### Table of distance to the site's neighbours, substitution energy and maximum gap near the Fermi level for zinc-doped crystals that contain sulfur

This table holds distance to the site's neighbours, substitution energy and maximum gap near the Fermi level for 6 zinc-doped crystals that contain sulfur. The values come from PBE calculations run in VASP.

```
crystal    crystal structure                             defect  mean distance to neighbours (Å)  substitution energy (eV)  max. gap near the Fermi level (eV)
Sc2CdS4                  I-4         Zn-doped, cell of 35 atoms                           2.3637                      4.12                               2.358
CaLu2S4               spinel         Zn-doped, cell of 28 atoms                           2.4570                      2.79                               2.488
Sb2Te2S                    –  Zn-doped, sheet, cell of 30 atoms                           3.1820                      0.30                               0.944
AlInS3                   R32         Zn-doped, cell of 30 atoms                           2.5888                      1.07                               1.356
ScAl2GaS6                 R3         Zn-doped, cell of 30 atoms                           2.5286                      2.41                               1.544
AlInCu2S4                I-4         Zn-doped, cell of 32 atoms                           2.3702                      0.45                               0.569
```

- No crystal here exceeds the distance to the site's neighbours of Zn-doped Sb2Te2S, which is 3.1820 Å, and none falls below that of Zn-doped Sc2CdS4, which is 2.3637 Å.
- In most pairs, the crystal with the higher substitution energy has the smaller distance to the site's neighbours.
- The tendency does not hold for Zn-doped ScAl2GaS6 and Zn-doped AlInCu2S4. The substitution energy of Zn-doped ScAl2GaS6 is higher, at 2.41 eV against 0.45 eV, but its distance to the site's neighbours is larger: 2.5286 Å against 2.3702 Å.

Here the defects carry no charge, and their energies refer to exchange of atoms with the pure elements.